**Crystals that contain cadmium: maximum atomic spin moment, volume per atom and formation energy**

Computed with PBE+U (VASP): maximum atomic spin moment, volume per atom and formation energy for 12 crystals that contain cadmium. The mean atomic mass is not a computed result, it follows from the formula.

| crystal | max. spin moment of an atom (μB) | mean atomic mass (u) | volume per atom (Å³) | formation energy (eV/atom) |
|---|---|---|---|---|
| Gd10Cd3Rh (P6_3/mmc) | 7.11 | 143.8 | 29.5 | −0.26 |
| Gd2Cd8Ag3 (I-42m) | 6.99 | 118.3 | 23.3 | −0.12 |
| RbGdCdSe3 (Cmcm) | 6.87 | 98.7 | 31.9 | −1.58 |
| NbVCd2O7 (Ima2) | 0.00 | 43.7 | 12.7 | −2.24 |
| CrCdGeO4 (Pnma) | 3.74 | 43.0 | 13.6 | −1.88 |
| NbCdFeO5 (C2/c) | 4.22 | 42.6 | 13.7 | −2.15 |
| MnCdFeO4 (Pnma) | 4.28 | 41.0 | 11.0 | −1.67 |
| Cr4Cd3O6F6 (I-43m) | 3.06 | 39.7 | 18.3 | −1.94 |
| Mn3CdO6 (Cmmm) | 3.89 | 37.3 | 11.4 | −1.76 |
| VMn4CdO8 (C2) | 4.62 | 36.5 | 12.5 | −2.04 |
| MgV3CdO8 (P6_3mc) | 1.03 | 32.1 | 11.8 | −2.38 |
| V2CdP4O14 (P-1) | 1.91 | 26.8 | 12.6 | −2.61 |

Crystals with a larger volume per atom mostly have a higher mean atomic mass too. An exception: V2CdP4O14 has a larger volume per atom than MnCdFeO4 (12.6 Å³, 11.0 Å³), and still its mean atomic mass is lower (26.8 u, 41.0 u).